**Shear modulus, volume per atom and elastic constant C13 of crystals of space group P-62m**

This screening covered 15 crystals of space group P-62m. Their shear modulus, volume per atom and elastic constant C13 were computed with PET-MAD-S 1.6 in UPET and are collected in the table.

```
crystal     shear modulus (GPa)  volume per atom (Å³)  C13 (GPa)
Rb5CuSe3                      6                 40.07          2
CaZrAg2Pb2                   25                 23.68         61
YMgAg                        15                 23.25         43
Y3Ag3SiPb2                   42                 23.02         53
LaGaPt                       27                 21.97         73
Ca3Ag3As2P                   40                 20.88         37
NaScAg2As2                   30                 19.77         39
Na2V3TeS6                    31                 18.86         10
NaScAg2P2                    36                 18.30         43
Y3SiF5                       25                 17.48          8
Zr3VRu3Si2                   98                 16.23        120
ScRuB                        96                 12.97         93
ZrHf5N6                     177                 11.60         90
TaN                         175                 11.45        116
TiRuC                       136                 11.03        160
```

TiRuC and Rb5CuSe3 mark the lower and upper limits of the volume per atom, with 11.03 Å³ and 40.07 Å³ respectively. In this set, a larger volume per atom generally comes with a lower shear modulus, although the relation is not strict. Y3Ag3SiPb2 goes against the trend when set beside Y3SiF5. Its volume per atom is larger, 23.02 Å³ against 17.48 Å³, while its shear modulus is higher, 42 GPa against 25 GPa. If we split the table into crystals that contain ruthenium and those that do not, the 3 in the first group have a mean volume per atom of 13.41 Å³ and the rest a mean of 20.86 Å³.